For 10 crystals that contain gallium, the table gives the band gap, longitudinal speed of sound and transverse speed of sound as obtained from PBEsol calculations carried out with VASP.

| crystal | structure | band gap (eV) | longitudinal speed of sound (km/s) | transverse speed of sound (km/s) |
|---|---|---|---|---|
| GaPt | P2_13 | 0.0 | 4.3 | 2.02 |
| AlGa3Ir4 | Im-3m | 0.0 | 4.7 | 2.05 |
| Mg3GaAs | Pm-3m | 0.0 | 4.5 | 2.26 |
| Y3GaN4 | P-4m2 | 1.1 | 5.7 | 2.46 |
| Ga5Sb3P2 | R3m | 0.0 | 4.6 | 2.66 |
| GaB2Sb3 | P3m1 | 0.0 | 4.8 | 2.74 |
| Ga3SbAsP | Imm2 | 0.3 | 4.8 | 2.80 |
| Al3Ga2As3P2 | Cm | 1.3 | 5.9 | 3.36 |
| Y2AlGaO6 | P-6m2 | 2.9 | 7.5 | 3.95 |
| Ga2BP3 | I-4m2 | 0.5 | 7.0 | 4.15 |

Taking the 3 crystals that contain aluminium as one group and the rest as another, the mean band gap comes to 1.4 eV and 0.3 eV. If the crystals are compared in pairs, the one with the higher longitudinal speed of sound mostly has the larger band gap too. An exception is found in Ga2BP3 and Y3GaN4, where the crystal with the higher longitudinal speed of sound, Ga2BP3 (7.0 km/s against 5.7 km/s), has the smaller band gap, 0.5 eV against 1.1 eV.